# Crystals of space group R-3m: density and volume per atom

Below are 10 crystals of space group R-3m with their density and volume per atom. All values come from PBE calculations run in the unnamed plane-wave code.

\begin{tabular}{lrr}
\hline
crystal & density (g/cm³) & volume per atom (Å³) \\
\hline
MgNi4S8 & 3.62 & 18.171 \\
NaZn4Sb2 & 5.46 & 22.943 \\
KBiTe2 & 5.49 & 38.038 \\
MgIn3 & 6.03 & 25.395 \\
LaY4N5 & 6.05 & 15.498 \\
FeO & 6.15 & 9.704 \\
Ni3Sn2S2 & 6.72 & 16.849 \\
CoO & 6.74 & 9.230 \\
AlAuO2 & 9.40 & 11.309 \\
FeNi4Pt2 & 12.66 & 12.759 \\
\hline
\end{tabular}

At the two ends of the density range are FeNi4Pt2, with 12.66 g/cm³, and MgNi4S8, with 3.62 g/cm³. Crystals with a higher density mostly have a smaller volume per atom.

An exception appears with KBiTe2, whose density of 5.49 g/cm³ exceeds that of MgNi4S8 (3.62 g/cm³). Its volume per atom, 38.038 Å³, is nevertheless larger than that of MgNi4S8, 18.171 Å³. KBiTe2 has the larger volume per atom but still the higher density. The reason is its mean atomic mass of 125.8 u, against 39.7 u for MgNi4S8. Density is mass over volume, and here the mass difference dominates. NaZn4Sb2 and KBiTe2 are almost equal in density, 5.46 g/cm³ and 5.49 g/cm³, while the volume per atom is 22.943 Å³ for NaZn4Sb2 and 38.038 Å³ for KBiTe2.